# Calculated band gaps of crystals that contain magnesium

For 9 crystals that contain magnesium, we calculated the band gaps with PW91 as implemented in VASP. The crystal structures had been relaxed beforehand with a different method, PBEsol. The column for mean atomic mass is derived from the formula, not from the calculations.

| crystal | structure | band gap (eV) | mean atomic mass (u) |
|---|---|---|---|
| MgZnO2 | P3m1 | 1.8 | 30.4 |
| Mg4SiGe3Se12 | R3 | 0.2 | 64.5 |
| MgZnTe2 | R3m | 1.4 | 86.2 |
| CaMg2BiAs | P3m1 | 0.6 | 74.5 |
| Mg3RuC4 | Immm | 0.0 | 27.8 |
| MgGeSe3 | R3c | 0.2 | 66.8 |
| MgS | rock salt | 2.8 | 28.2 |
| Mg2SiGeSe6 | R3 | 0.3 | 62.3 |
| MgTi6AlC2 | P4/mmm | 0.0 | 36.3 |

The data give no clear sign that the mean atomic mass depends on the band gap. The mean band gap is 0.2 eV among the 3 crystals that contain selenium and 1.1 eV among the others.